## Point defects in crystals that contain indium: distance to the site's neighbours and maximum gap near the Fermi level

The following table gathers the distance to the site's neighbours and maximum gap near the Fermi level of 10 point defects in crystals that contain indium. All values come from calculations with r2SCAN, carried out in VASP 6.6.1.

```
crystal    crystal structure                      defect  mean distance to neighbours (Å)  max. gap near the Fermi level (eV)
Sc3InO6                   Cm                    11.1% Zn                            2.185                                3.90
GaInO3                   R32  Mg-doped, cell of 40 atoms                            2.125                                2.51
ScGaInN3                P3m1                     8.33% O                            2.270                                1.94
AlIn3AsP3               P3m1                    8.33% Si                            2.512                                0.94
Y2Sc2InN5                R3m  Sn-doped, cell of 40 atoms                            2.273                                0.91
GaInN2                  P3m1  Sn-doped, cell of 36 atoms                            2.069                                0.62
GaIn3P4                 Amm2                      25% Se                            2.665                                0.38
AlInSbP                  R3m  Sn-doped, cell of 28 atoms                            2.661                                0.30
In4As3P                   Cm                    16.7% Si                            2.580                                0.27
GaIn3SbP3                R3m  Sn-doped, cell of 32 atoms                            2.664                                0.23
```

In most cases, a crystal with a larger maximum gap near the Fermi level has a smaller distance to the site's neighbours, though this should be read as a tendency rather than a strict rule. Looking closely, ScGaInN3 with 8.33% O and Sn-doped GaInN2 do not fit the pattern. The maximum gap near the Fermi level is 1.94 eV for ScGaInN3 with 8.33% O and 0.62 eV for Sn-doped GaInN2, while the distance to the site's neighbours is 2.270 Å for ScGaInN3 with 8.33% O and 2.069 Å for Sn-doped GaInN2, so the distance to the site's neighbours of ScGaInN3 with 8.33% O is larger. The distance to the site's neighbours is largest for GaIn3P4 with 25% Se, where it reaches 2.665 Å, and smallest for Sn-doped GaInN2, where it comes to 2.069 Å. Averaging over the 5 crystals that contain phosphorus, we obtain a distance to the site's neighbours of 2.616 Å, whereas the rest of the table gives 2.184 Å.